Each row is one of 13 crystals of four elements. The columns give the bulk modulus and static permittivity. These were calculated in VASP with PBEsol.

| crystal | bulk modulus (GPa) | static relative permittivity |
|---|---|---|
| K2CaMgF6 (Fm-3m) | 63.11 | 12.43 |
| K2TaAsO6 (Fm-3m) | 194.93 | 27.88 |
| ScInCu2O4 (P2/m) | 139.49 | 11.52 |
| Hf2GeSnO8 (Cmmm) | 216.81 | 18.74 |
| Al2InB3N6 (P31m) | 227.31 | 12.68 |
| Li4ZnCdCl8 (F-43m) | 34.13 | 8.54 |
| SiGeSn2O8 (Immm) | 224.94 | 13.40 |
| ScAl2InN4 (P2/m) | 223.15 | 32.47 |
| MgZnBeTe3 (P3m1) | 46.80 | 9.59 |
| Cs2SnBr2Cl4 (I4/mmm) | 11.12 | 6.44 |
| SiGeSn2O8 (P2/m) | 224.72 | 13.65 |
| Li2HSCl (Imma) | 13.96 | 5.00 |
| Mg2AlCuTe4 (I-42m) | 45.30 | 9.54 |

The static permittivity is highest for ScAl2InN4 (32.47) and lowest for Li2HSCl (5.00). The static permittivity and the bulk modulus tend to rise together. A higher static permittivity mostly goes with a higher bulk modulus. K2TaAsO6 is an exception. Its static permittivity is higher than that of Al2InB3N6 (27.88 against 12.68). But its bulk modulus is lower: 194.93 GPa against 227.31 GPa.